Computed density of states near the Fermi level and work function for a set of films that contain carbon

The table lists 14 films that contain carbon with their density of states near the Fermi level and work function, calculated with PBEsol in VASP 6.6.1.

| crystal | crystal structure | film | DOS within 0.2 eV of the Fermi level (states/eV per atom) | work function (eV) |
|---|---|---|---|---|
| Hf2TiC2O(110) | I4/mmm | 6.8 Å | 0.311 | 3.2 |
| LaC2(110) | I4/mmm | 8.3 Å | 0.315 | 2.6 |
| Hf4C3N(11-20) | R-3m | 6.5 Å | 0.326 | 3.3 |
| Ta2WCN2(010) | Amm2 | 13.2 Å | 0.333 | 4.3 |
| ZrNb2CN2(001) | I4/mmm | 20.0 Å | 0.347 | 3.0 |
| Zr2CN(11-20) | R-3m | 4.9 Å | 0.411 | 3.4 |
| TaNbVC3(010) | Imm2 | 8.7 Å | 0.452 | 3.9 |
| Hf2HC(11-20) | R-3m | 8.2 Å | 0.530 | 3.4 |
| ZrNbC2(11-20) | R-3m | 4.8 Å | 0.541 | 3.7 |
| Ti4VCN4(001) | Immm | 7.4 Å | 0.590 | 3.3 |
| Hf3Nb2W5C5(11-20) | – | 8 Å, Nb at the surface | 0.611 | 3.8 |
| HfTiC2(10-10) | R-3m | 5.5 Å | 0.655 | 4.0 |
| TiNbAlC(10-10) | P-3m1 | 5.3 Å | 0.761 | 4.4 |
| Fe2C(001) | Pnnm | 7.0 Å | 0.877 | 4.6 |

The work function of Fe2C(001), 4.6 eV, is the largest work function in the table. At the other end stands LaC2(110) with 2.6 eV. As a rule, the work function rises with the density of states near the Fermi level in this table. Ti4VCN4(001) and Ta2WCN2(010) run against this. Ti4VCN4(001) has the higher density of states near the Fermi level (0.590 states/eV per atom against 0.333 states/eV per atom), but its work function, 3.3 eV, is smaller than the 4.3 eV of Ta2WCN2(010).